Density of states near the Fermi level, outward shift of the neighbours and defect formation energy across point defects in crystals that contain niobium

The table lists density of states near the Fermi level, outward shift of the neighbours and defect formation energy for 10 point defects in crystals that contain niobium. All values were calculated with PBE in the unnamed plane-wave code.

```
crystal      crystal structure                                                                   defect  DOS within 0.4 eV of the Fermi level (states/eV per atom)  mean outward shift of neighbours (Å)  defect formation energy (eV)
Nb2W3                     Fmmm                               W vacancy (14-fold site), cell of 34 atoms                                                       0.67                                 -0.03                          3.91
BaSrNb2O6               P4/mmm                                O vacancy (6-fold site), cell of 29 atoms                                                       0.29                                 -0.02                          6.01
NbMoN2                    Pmm2                                      Nb-on-Mo antisite, cell of 32 atoms                                                       0.38                                  0.00                         -1.66
Nb2AsP                    Imm2      As vacancy, +2% biaxial strain in the (001) plane, cell of 35 atoms                                                       0.43                                  0.01                          3.95
TaNbN2                    Amm2     N vacancy, +3% biaxial strain in the (11-20) plane, cell of 31 atoms                                                       0.27                                  0.01                          2.69
TiNbAl6                   Cmmm                                      Nb-on-Ti antisite, cell of 48 atoms                                                       0.31                                  0.01                         -0.11
HfNbW2C3                   R3m                                             Nb vacancy, cell of 27 atoms                                                       0.36                                  0.04                          4.74
LiZrNbCu                  Pmm2  Nb-on-Li antisite (next to 2 Cu, 2 Li, 6 Nb and 1 Zr), cell of 32 atoms                                                       0.86                                  0.04                          0.34
Ta2NbN3                    P-6                                             Nb vacancy, cell of 35 atoms                                                       0.20                                  0.06                          3.75
Hf2Ta3Nb3C8                 Cm                                C vacancy (site 5 of 8), cell of 31 atoms                                                       0.32                                  0.07                          0.91
```

The C vacancy in Hf2Ta3Nb3C8 has the largest outward shift of the neighbours, at 0.07 Å. The W vacancy in Nb2W3 has the smallest, at -0.03 Å. Knowing the density of states near the Fermi level of a crystal here does not help to guess its outward shift of the neighbours. The mean outward shift of the neighbours is 0.05 Å for the 3 crystals that contain tantalum, and 0.01 Å for the others.

Defect energies are given for neutral defects, with atoms taken from or added to the pure elements.